For 6 crystals with the zinc-blende structure that contain bromine we ran PBE calculations in VASP. The table shows the resulting density and volume per atom.

| crystal | density (g/cm³) | volume per atom (Å³) |
|---|---|---|
| TaBr | 8.8 | 24.71 |
| HfBr | 7.8 | 27.47 |
| TiBr | 3.9 | 26.87 |
| BaBr | 3.3 | 54.85 |
| CsBr | 2.6 | 68.72 |
| KBr | 1.9 | 51.67 |

On the whole, a higher density goes with a smaller volume per atom in this table. Expect some exceptions. The tendency does not hold for HfBr and TiBr. The density of HfBr is 7.8 g/cm³ and that of TiBr is 3.9 g/cm³, but the volume per atom of HfBr (27.47 Å³) is larger than that of TiBr (26.87 Å³). Why is HfBr denser than TiBr when its volume per atom is larger? The answer lies entirely in the masses. The atoms of HfBr weigh 129 u on average, those of TiBr only 64 u. Among these crystals, TaBr has the highest density (8.8 g/cm³) and KBr the lowest (1.9 g/cm³).